Crystals that contain magnesium: effective electron mass, minimum direct gap and effective hole mass

In the table below, 10 crystals that contain magnesium are listed together with their effective electron mass, minimum direct gap and effective hole mass, which were calculated with WC using SIESTA.

```
crystal      structure  electron mass (mₑ)  minimum direct gap (eV)  hole mass (mₑ)
MgZnTeSe          Pmm2                 0.1                    1.307             0.3
MgGeN2           I-42d                 0.2                    2.460             0.5
MgCO3             R-3c                 1.2                    5.476             2.9
Mg2ZrO4         spinel                 0.4                    4.690             1.8
MgZn3O4           Amm2                 0.2                    1.380             0.7
MgZn2CdS4         P3m1                 0.2                    1.722             0.5
MgCd2HgTe4          Cm                 0.1                    0.757             0.2
Mg3Zn3Cd2O8         Cm                 0.2                    0.625             0.8
Mg3HgSeS3         P3m1                 0.2                    1.353             0.4
Mg8Se3S5          P3m1                 0.2                    2.623             0.8
```

For most entries, a larger effective electron mass is accompanied by a larger minimum direct gap. An exception is found in Mg3Zn3Cd2O8 and MgZnTeSe: Mg3Zn3Cd2O8 has the larger effective electron mass of the two (0.2 mₑ against 0.1 mₑ), yet its minimum direct gap is smaller than that of MgZnTeSe (0.625 eV against 1.307 eV). Whether each of these crystals can actually be made is not established by such calculations. Some are known only on paper.